Formation energy, volume per atom and Fermi velocity of crystals that contain bismuth

The table below lists the formation energy, volume per atom and Fermi velocity of 7 crystals that contain bismuth, all calculated with PBEsol in GPAW 26.7.0.

| crystal | structure | formation energy (eV/atom) | volume per atom (Å³) | mean Fermi velocity (×10⁵ m/s) |
|---|---|---|---|---|
| AlBBiAs | P3m1 | 0.2932 | 20.133 | 8.8 |
| PbBi | P4/mmm | 0.0284 | 30.311 | 11.5 |
| HgPbBi2 | P4/mmm | 0.0403 | 28.489 | 9.8 |
| CuPbBi2 | P4/mmm | 0.1442 | 25.419 | 9.4 |
| Ag2Bi | R-3m | 0.1631 | 21.464 | 10.7 |
| Cu3Bi | Fm-3m | 0.2985 | 15.660 | 7.8 |
| Au2BiCl | R3m | 0.1196 | 26.223 | 5.6 |

The formation energy is highest for Cu3Bi, at 0.2985 eV/atom, and lowest for PbBi, at 0.0284 eV/atom. If we sort the crystals by volume per atom, they stand in exactly the reverse of the order obtained by formation energy, without a single exception. Among the crystals, 3 contain lead. Their mean formation energy is 0.0710 eV/atom, against 0.2186 eV/atom for the others.